For 7 point defects in crystals that contain thallium we have calculated the maximum shift of a host atom and defect formation energy with MACE-MPA-0, using MACE 0.3.16, and the results are collected in the following table.

| crystal | crystal structure | defect | max. shift of a host atom (Å) | defect formation energy (eV) |
|---|---|---|---|---|
| LuTlSe2 | R-3m | O interstitial, cell of 29 atoms | 1.17 | -1.47 |
| CaTl | CsCl type | H interstitial, cell of 33 atoms | 0.32 | 0.29 |
| Tl3Br2Cl | P-6m2 | Tl interstitial, −2.4% biaxial strain in the (0001) plane, cell of 25 atoms | 0.55 | 0.79 |
| Ti5TlSe8 | C2/m | Ti vacancy (site 2 of 3), cell of 27 atoms | 0.73 | 2.18 |
| Y3TlP4 | Pm-3m | P vacancy (next to 6 Y), cell of 31 atoms | 0.11 | 2.56 |
| LaTlSe2 | R-3m | Se-on-Tl antisite, cell of 28 atoms | 0.03 | 3.29 |
| Y3ZnTlP4 | P-43m | Y vacancy, cell of 35 atoms | 0.29 | 4.74 |

As a broad tendency, the crystals with the higher defect formation energy are those with the smaller maximum shift of a host atom, but the tendency admits exceptions. The tendency does not hold for the Ti vacancy in Ti5TlSe8 and the H interstitial in CaTl. Here the crystal with the higher defect formation energy, the Ti vacancy in Ti5TlSe8 (2.18 eV against 0.29 eV), has the larger maximum shift of a host atom: 0.73 Å against 0.32 Å. The largest maximum shift of a host atom in the table belongs to the O interstitial in LuTlSe2 (1.17 Å), the smallest to the Se-on-Tl antisite in LaTlSe2 (0.03 Å). The energies below are for neutral defects, with the pure elements serving as the source and sink of atoms.